## Hafnium-doped crystals: maximum gap near the Fermi level and maximum atomic spin moment

Here we have calculated the maximum gap near the Fermi level and maximum atomic spin moment for 7 hafnium-doped crystals, using PBE as the method and SIESTA as the program, and collected the results in a table. The structures used here were not relaxed with the same method but had been relaxed beforehand with PBEsol.

| crystal | crystal structure | defect | max. gap near the Fermi level (eV) | max. spin moment of an atom (μB) |
|---|---|---|---|---|
| NaLiTa2O6 | R3 | Hf-doped, cell of 40 atoms | 3.110 | 0.116 |
| LiNbO3 | R-3 | Hf-doped, cell of 40 atoms | 3.827 | 0.086 |
| Li2NbAsO6 | R3 | Hf-doped, cell of 40 atoms | 2.840 | 0.104 |
| LuYF6 | P2/m | Hf-doped, cell of 32 atoms | 6.486 | 0.646 |
| Y2AlGaO6 | R3 | Hf-doped, cell of 40 atoms | 3.974 | 0.397 |
| Li5TaO5 | C2/m | Hf-doped, cell of 66 atoms | 3.759 | 0.153 |
| LaYAl2O6 | R32 | Hf-doped, cell of 40 atoms | 4.357 | 0.396 |

Of all the crystals listed, Hf-doped LuYF6 has the largest maximum atomic spin moment (0.646 μB) and Hf-doped LiNbO3 the smallest (0.086 μB). The maximum atomic spin moment and the maximum gap near the Fermi level generally go up together here: where the maximum atomic spin moment is larger, the maximum gap near the Fermi level is usually larger too. An exception can be found in Hf-doped NaLiTa2O6 and Hf-doped LiNbO3. With 0.116 μB, Hf-doped NaLiTa2O6 has a larger maximum atomic spin moment than Hf-doped LiNbO3 with 0.086 μB, yet its maximum gap near the Fermi level (3.110 eV) is smaller than the maximum gap near the Fermi level of Hf-doped LiNbO3 (3.827 eV). If we separate the crystals that contain yttrium from the others, we find a mean maximum atomic spin moment of 0.480 μB for these 3 and 0.115 μB for the remaining ones.